A table of density and Debye temperature for crystals of space group P1

For 17 crystals of space group P1 we calculated the density and Debye temperature with SevenNet-0, using SevenNet 0.13.0, and the results are collected in the table below.

| crystal | density (g/cm³) | elastic Debye temperature (K) |
|---|---|---|
| Li2Al2Si3GeO12 | 3.36 | 670.8 |
| Al3GaIn2N6 | 5.20 | 586.4 |
| ScNb2VB4 | 5.97 | 541.1 |
| KNaGa2O4 | 4.65 | 473.5 |
| ZrSi2GeN4O2 | 3.66 | 473.2 |
| Hf2TiNbO8 | 7.77 | 460.8 |
| ZrHf3O8 | 8.87 | 456.8 |
| Li8SeS3O16 | 2.28 | 383.1 |
| Ba3SrIn4O10 | 5.95 | 328.1 |
| Ga3In3As5P | 5.11 | 234.7 |
| Zn4Sn4Sb2AsP5 | 4.91 | 216.0 |
| ZnCd2HgS4 | 5.16 | 207.1 |
| Ga2CuAgTeSe3 | 5.48 | 183.7 |
| Ga2CuAgTe3Se | 5.64 | 166.6 |
| Sr3CaIn2Pd4 | 6.19 | 165.7 |
| Cd4TeSeS2 | 5.07 | 164.8 |
| Cs4GaB3Se12 | 4.06 | 95.6 |

No consistent trend links the Debye temperature to the density in these data. The density is highest for ZrHf3O8 (8.87 g/cm³) and lowest for Li8SeS3O16 (2.28 g/cm³).